We computed the Poisson's ratio and minimum optical phonon frequency of 12 crystals that contain molybdenum with PET-MAD-S 1.6 in UPET 0.3.1. The values are listed below.

<table>
<tr><th>crystal</th><th>structure</th><th>Poisson's ratio</th><th>min. optical phonon at Γ (cm⁻¹)</th></tr>
<tr><td>Ti3MoC4</td><td>I4/mmm</td><td>0.240</td><td>178.5</td></tr>
<tr><td>Ta2Mo5</td><td>I4/mmm</td><td>0.273</td><td>72.0</td></tr>
<tr><td>W6Mo</td><td>C2/m</td><td>0.275</td><td>88.3</td></tr>
<tr><td>Pt2WMo</td><td>Pm</td><td>0.315</td><td>83.1</td></tr>
<tr><td>NbMo2</td><td>Fmmm</td><td>0.293</td><td>121.7</td></tr>
<tr><td>NbMoAs4</td><td>Cm</td><td>0.227</td><td>127.0</td></tr>
<tr><td>HfMoC2</td><td>P4/mmm</td><td>0.286</td><td>111.1</td></tr>
<tr><td>VMoC2</td><td>R3m</td><td>0.397</td><td>125.7</td></tr>
<tr><td>AlRu2Mo</td><td>Heusler</td><td>0.327</td><td>134.0</td></tr>
<tr><td>TaMo3As4</td><td>P-6m2</td><td>0.212</td><td>94.9</td></tr>
<tr><td>TiTaMo2</td><td>Heusler</td><td>0.375</td><td>177.4</td></tr>
<tr><td>Mo2SiP</td><td>P-6m2</td><td>0.179</td><td>193.3</td></tr>
</table>

In this table, the minimum optical phonon frequency and the Poisson's ratio show no clear relation to each other. Although the minimum optical phonon frequency of NbMoAs4 (127.0 cm⁻¹) is close to that of VMoC2 (125.7 cm⁻¹), the two differ clearly in Poisson's ratio, with 0.227 and 0.397.